# A worked example: maximum shift of a host atom, defect formation energy and outward shift of the neighbours in copper vacancies

We calculated the maximum shift of a host atom, defect formation energy and outward shift of the neighbours of 14 copper vacancies with PBEsol, running the calculations in VASP 6.6.1. The table gathers the results.

| crystal | crystal structure | defect | max. shift of a host atom (Å) | defect formation energy (eV) | mean outward shift of neighbours (Å) |
|---|---|---|---|---|---|
| Ba2CuHgO4 | P4/mmm | Cu vacancy, cell of 31 atoms | 0.13 | 1.41 | 0.1 |
| YZnCuP2 | P3m1 | Cu vacancy, cell of 29 atoms | 0.07 | 0.95 | 0.0 |
| AlInCu2O4 | P2/m | Cu vacancy (site 1 of 2), cell of 31 atoms | 0.24 | 0.97 | 0.0 |
| Al5CuWMo | P4/mmm | Cu vacancy, cell of 31 atoms | 0.02 | 1.49 | 0.0 |
| NiCu7 | Fm-3m | Cu vacancy (next to 12 Cu), cell of 31 atoms | 0.03 | 1.21 | 0.0 |
| CuP2 | P2_1/c | Cu vacancy, cell of 23 atoms | 0.17 | 0.52 | 0.0 |
| Al3CoCuIr | P4mm | Cu vacancy, cell of 23 atoms | 0.07 | 0.56 | 0.0 |
| MgCuP | Pnma | Cu vacancy, cell of 23 atoms | 0.14 | 0.43 | 0.0 |
| VCu3S4 | I-42m | Cu vacancy (site 1 of 2), cell of 31 atoms | 0.07 | 0.99 | 0.0 |
| MgCu2 | cubic Laves | Cu vacancy, cell of 23 atoms | 0.05 | 1.25 | 0.0 |
| SrCu2Sb2 | P4/nmm | Cu vacancy (5-fold site), cell of 29 atoms | 0.23 | 0.26 | −0.1 |
| CuH | wurtzite | Cu vacancy, cell of 47 atoms | 0.35 | 0.16 | −0.1 |
| SrHfCu10 | P6/mmm | Cu vacancy (site 1 of 3), cell of 35 atoms | 0.13 | 1.44 | −0.1 |
| AlCu2Ag2 | I4mm | Cu vacancy (8-fold site), cell of 24 atoms | 0.26 | 0.53 | −0.2 |

A crystal with a larger maximum shift of a host atom will, more often than not, have a lower defect formation energy. Not every pair follows this rule. The Cu vacancy in AlInCu2O4 has a larger maximum shift of a host atom than the Cu vacancy in MgCuP (0.24 Å against 0.14 Å), yet its defect formation energy is higher: 0.97 eV against 0.43 eV.